Listed below are the formation energies of 10 crystals that contain germanium, as calculated with PBEsol in GPAW. Unlike the other columns, the mean atomic mass is simply worked out from the formula.

```
crystal,structure,mean atomic mass (u),formation energy (eV/atom)
Ge5Sn2C,Pm,76.57,0.5277
Zr2Ge2SnC,P3m1,76.40,0.2028
GeSn2Pb,Pmm2,129.31,0.1363
GeSn5N8,F-43m,55.59,0.0722
Si3Ge7,Imm2,59.27,0.0154
Cu4Hg2GeSnTe8,Amm2,116.72,-0.1109
Pt4GeSn,P-6m2,161.94,-0.2767
Sc2GeTe4,I-4m2,96.13,-0.8184
HgGeO3,C2/m,64.24,-1.0833
HfW2GeO8,P4/mmm,62.23,-2.0449
```

The highest formation energy in the table belongs to Ge5Sn2C, with 0.5277 eV/atom, and the lowest to HfW2GeO8, with -2.0449 eV/atom. For these crystals, the formation energy and the mean atomic mass appear to be unrelated. The 6 crystals that contain tin have a mean formation energy of 0.0919 eV/atom, while the others average -0.9828 eV/atom.